Results of a calculation of effective electron mass and effective hole mass for crystals that contain oxygen

For this numerical experiment the effective electron mass and effective hole mass of 7 crystals that contain oxygen were calculated with PBEsol+U, using SIESTA 5.4.2, and the results are collected in the following table. The mean atomic mass in the table is not a result of the calculations but follows directly from the chemical formula.

| crystal | structure | electron mass (mₑ) | mean atomic mass (u) | hole mass (mₑ) |
|---|---|---|---|---|
| Li6CoO4 | P4_2/nmc | 1.52 | 14.96 | 2.87 |
| SiGeO4 | Cmmm | 0.33 | 27.45 | 1.26 |
| Li6HgO4 | P4_2/nmc | 0.50 | 27.84 | 1.97 |
| BaSrCu4O4 | I-4m2 | 0.53 | 54.31 | 3.48 |
| NaCoO2 | R-3m | 1.08 | 28.48 | 3.17 |
| CrAgMoBiO8 | I-4 | 1.63 | 49.40 | 4.91 |
| Ti2N2O | Cmc2_1 | 1.00 | 27.95 | 2.15 |

The effective hole mass of CrAgMoBiO8, 4.91 mₑ, is the largest in the set, whereas that of SiGeO4, 1.26 mₑ, is the smallest. The mean atomic mass and the effective hole mass broadly rise together: crystals whose mean atomic mass is higher usually also have a larger effective hole mass. One pair that departs from this trend is Li6HgO4 and Li6CoO4. Although the mean atomic mass of Li6HgO4 is higher (27.84 u compared with 14.96 u), its effective hole mass of 1.97 mₑ is smaller than the 2.87 mₑ found for Li6CoO4.